Computed band gap and lattice parameter c of selected crystals of space group P3_121

The band gap and lattice parameter c of 8 crystals of space group P3_121 were calculated with LDA, using the unnamed code, and are collected in the table.

\begin{tabular}{lrr}
\hline
crystal & band gap (eV) & c (Å) \\
\hline
HfO2 & 4.3 & 6.6849 \\
SrCoO2 & 0.0 & 6.4491 \\
TiO2 & 3.5 & 6.2183 \\
SnO2 & 1.5 & 6.0895 \\
Te & 0.0 & 5.9275 \\
GeO2 & 3.5 & 5.6143 \\
SiO2 & 5.8 & 5.3657 \\
Se & 0.2 & 5.1187 \\
\hline
\end{tabular}

The smallest lattice parameter c in the table is that of Se (5.1187 Å), and the largest lattice parameter c is that of HfO2 (6.6849 Å). Sorting the crystals by lattice parameter c does not produce any clear ordering in band gap. For SiO2 5.3657 Å, GeO2 5.6143 Å, SnO2 6.0895 Å, which differ only in one element taken down a group, the lattice parameter c grows steadily. Measured band gaps are usually larger than those obtained with LDA.